**Crystals of three elements: calculated density of states near the Fermi level, maximum atomic spin moment and degree of spin polarisation near the Fermi level**

We calculate the density of states near the Fermi level, maximum atomic spin moment and degree of spin polarisation near the Fermi level of 9 crystals of three elements with PBEsol in GPAW, and the table below gives the results. The column of mean atomic masses needs no calculation, since the formula fixes it.

```
crystal,structure,DOS within 0.2 eV of the Fermi level (states/eV per atom),max. spin moment of an atom (μB),degree of spin polarisation (%),mean atomic mass (u)
KCrF3,cubic perovskite,0.18,3.51,100.00,29.6
TiCr3N4,Pm-3m,0.76,2.23,52.01,32.5
Fe3GeN,Cmcm,0.82,1.62,49.19,50.8
RbMnP,P4/nmm,0.81,1.61,50.22,57.1
GaCo4Ni3,P4/mmm,1.21,1.57,66.20,60.2
CoNiCu,I4mm,0.87,1.66,63.51,60.4
HfCo3P2,P6/mmm,0.88,0.15,17.69,69.5
MnRhGe,P-62m,0.54,3.47,42.79,76.8
SrFePt,Imma,0.78,2.57,50.99,112.8
```

The maximum atomic spin moment ranges from 0.15 μB for HfCo3P2 to 3.51 μB for KCrF3. In most cases, a larger maximum atomic spin moment goes with a lower density of states near the Fermi level. CoNiCu and RbMnP go against this tendency: CoNiCu has the larger maximum atomic spin moment (1.66 μB against 1.61 μB), yet its density of states near the Fermi level is higher, 0.87 states/eV per atom against 0.81 states/eV per atom. For the remaining crystals the mean maximum atomic spin moment is 2.50 μB, while for the 3 that contain cobalt it is 1.13 μB.